**Titanium-doped crystals that contain sulfur, calculated maximum gap near the Fermi level and maximum atomic spin moment**

For 6 titanium-doped crystals that contain sulfur, the maximum gap near the Fermi level and maximum atomic spin moment were calculated with r2SCAN in VASP. The values are given below.

| crystal | crystal structure | defect | max. gap near the Fermi level (eV) | max. spin moment of an atom (μB) |
|---|---|---|---|---|
| ZnS | P6_3mc | Ti-doped, cell of 36 atoms | 1.896 | 1.53 |
| AlAgS2 | I-42d | Ti-doped, cell of 32 atoms | 1.245 | 0.86 |
| InCd2AgS4 | I-42m | Ti-doped, cell of 40 atoms | 1.266 | 0.83 |
| MgSc2S4 | spinel | Ti-doped, cell of 28 atoms | 1.182 | 0.82 |
| AgGaS2 | I-42d | Ti-doped, cell of 32 atoms | 1.022 | 0.82 |
| Sc2S3 | Fddd | Ti-doped, cell of 40 atoms | 0.947 | 0.72 |

Where the maximum gap near the Fermi level is larger, the maximum atomic spin moment is mostly larger too. Against the tendency, the maximum atomic spin moment of Ti-doped InCd2AgS4 is smaller than that of Ti-doped AlAgS2 (0.83 μB against 0.86 μB), although Ti-doped InCd2AgS4 has the larger maximum gap near the Fermi level (1.266 eV against 1.245 eV). The maximum atomic spin moment ranges from 0.72 μB for Ti-doped Sc2S3 to 1.53 μB for Ti-doped ZnS.